Density and electronic permittivity calculated for crystals of space group Immm

Listed below are 10 crystals of space group Immm together with their density and electronic permittivity. These quantities were computed at the r2SCAN level, and the unnamed code was used for all calculations.

<table>
<tr><th>crystal</th><th>density (g/cm³)</th><th>electronic relative permittivity</th></tr>
<tr><td>Ba3SrO8</td><td>5.4</td><td>3.302</td></tr>
<tr><td>MgZn3F8</td><td>4.5</td><td>2.289</td></tr>
<tr><td>Hf3GeO8</td><td>8.7</td><td>4.386</td></tr>
<tr><td>YGa2N3</td><td>6.6</td><td>8.474</td></tr>
<tr><td>BaSr3O8</td><td>5.0</td><td>3.175</td></tr>
<tr><td>Sc3In2N5</td><td>6.1</td><td>8.610</td></tr>
<tr><td>HfSi3O8</td><td>6.0</td><td>3.694</td></tr>
<tr><td>Ge3SnO8</td><td>6.4</td><td>4.094</td></tr>
<tr><td>Ca3MgC8</td><td>2.1</td><td>3.573</td></tr>
<tr><td>Ba2SrCaO8</td><td>4.9</td><td>3.271</td></tr>
</table>

On the whole, crystals with a higher electronic permittivity are found to have a higher density. A deviation is observed for Ca3MgC8 compared with BaSr3O8. Its electronic permittivity is higher (3.573 against 3.175), but its density (2.1 g/cm³) is lower than that of BaSr3O8 (5.0 g/cm³). The highest density in the table is found for Hf3GeO8 (8.7 g/cm³), and the lowest for Ca3MgC8 (2.1 g/cm³).